## The Fermi velocity and density of states near the Fermi level of crystals that contain molybdenum

Using VASP 6.6.1 and the rVV10 method, we computed the Fermi velocity and density of states near the Fermi level for 7 crystals that contain molybdenum, and the table gathers them in one place. One column is different in kind: the mean atomic mass is simply worked out from the formula of each crystal.

```
crystal  structure  mean Fermi velocity (×10⁵ m/s)  DOS within 0.2 eV of the Fermi level (states/eV per atom)  mean atomic mass (u)
VMoP2         Imm2                            3.47                                                        0.6                  52.2
TiMo          Cmmm                            4.27                                                        1.3                  71.9
MoTe2    CdI2 type                            3.12                                                        0.4                 117.0
WMo3          P2/m                            6.91                                                        0.6                 117.9
CuIrWMo       Pmm2                            3.92                                                        0.7                 133.9
TaMo          Cmmm                            6.27                                                        0.8                 138.4
WMo           Cmmm                            7.43                                                        0.5                 139.9
```

The mean atomic mass and the Fermi velocity are broadly linked, in that crystals with a higher mean atomic mass mostly show a higher Fermi velocity. One exception is MoTe2. Its mean atomic mass of 117.0 u is higher than the 52.2 u of VMoP2, but its Fermi velocity, at 3.12 ×10⁵ m/s, is lower than that of VMoP2, at 3.47 ×10⁵ m/s. Compare MoTe2 and WMo3. Their mean atomic mass hardly differs, at 117.0 u and 117.9 u, while their Fermi velocity is clearly apart, at 3.12 ×10⁵ m/s and 6.91 ×10⁵ m/s.